For 13 crystals of four elements we calculated the volume per atom and longitudinal speed of sound with Stillinger-Weber, using LAMMPS 22 Jul 2025, and collected the results in the table below.

```
crystal,structure,volume per atom (Å³),longitudinal speed of sound (km/s)
Cd2HgTe2S,Imm2,30.69,3.44
Cd6Te4SeS,Cm,31.22,3.69
Zn2Cd4Te5S,P1,30.29,3.76
ZnCd2HgS4,Pc,23.56,4.47
Zn3HgTe2S2,P3m1,25.36,4.56
Zn5TeSe3S,Imm2,23.45,4.82
ZnCdSeS,Pmm2,23.75,4.82
Zn4Te2SeS,P1,24.93,4.90
Zn5Te2Se2S,Cm,24.53,4.93
Zn5TeSe2S2,I-4m2,22.86,5.04
Zn5CdTe3S3,P3m1,24.75,5.05
Zn2Cd2TeS3,P3m1,24.21,5.07
Zn4TeSeS2,P-42m,22.85,5.14
```

The longitudinal speed of sound and the volume per atom mostly move in opposite directions: a higher longitudinal speed of sound usually comes with a smaller volume per atom. Zn5CdTe3S3 and Zn5TeSe3S go against this tendency. Zn5CdTe3S3 has the higher longitudinal speed of sound of the two (5.05 km/s against 4.82 km/s), yet its volume per atom (24.75 Å³) is larger than that of Zn5TeSe3S (23.45 Å³). Compare Zn4Te2SeS with ZnCd2HgS4 as well: Zn4Te2SeS has the higher longitudinal speed of sound of the two, 4.90 km/s against 4.47 km/s, and still its volume per atom, 24.93 Å³, is larger than the 23.56 Å³ found for ZnCd2HgS4. The largest volume per atom here is that of Cd6Te4SeS, 31.22 Å³, and the smallest is that of Zn4TeSeS2, 22.85 Å³.